### Table of work function, net spin moment per atom, density of states near the Fermi level and mean nearest-neighbour distance for films with (100) faces that contain oxygen

This table gives the work function, net spin moment per atom, density of states near the Fermi level and mean nearest-neighbour distance of 9 films with (100) faces that contain oxygen as calculated with PBEsol in Quantum ESPRESSO.

```
crystal        crystal structure                     film  work function (eV)  net moment per atom (μB)  DOS within 0.2 eV of the Fermi level (states/eV per atom)  mean nearest-neighbour distance (Å)
VSnO4(100)                  Cmmm                    9.7 Å               6.692                       0.2                                                        0.2                               1.9065
VGeO4(100)                  Cmmm                    9.5 Å               6.394                       0.1                                                        0.3                               1.8407
TiCrO4(100)                 Cmmm                   12.7 Å               6.296                       0.3                                                        0.4                               1.8323
CrO2(100)               P4_2/mnm                   11.0 Å               6.003                       0.7                                                        0.3                               1.8386
Cr2SeO3(100)                   –   9 Å, Se at the surface               5.361                       0.7                                                        0.4                               1.9200
NbVO4(100)               P-42_1m                    9.4 Å               5.253                       0.3                                                        0.4                               1.8970
V5Se2O8(100)                   –  11 Å, Se at the surface               5.121                       0.3                                                        0.5                               1.9139
TaVO4(100)                  Cmmm                    6.6 Å               4.465                       0.3                                                        0.3                               1.8772
BaFe2S2O(100)               Pmmn                    7.7 Å               3.600                       1.1                                                        0.5                               2.0734
```

In most pairs of crystals, the one with the larger work function has the lower density of states near the Fermi level. The work function of TiCrO4(100) is larger than that of TaVO4(100), 6.296 eV compared with 4.465 eV, and still its density of states near the Fermi level is higher: 0.4 states/eV per atom for TiCrO4(100), 0.3 states/eV per atom for TaVO4(100). No crystal here exceeds VSnO4(100) in work function, which reaches 6.692 eV, and none falls below BaFe2S2O(100), which comes to 3.600 eV.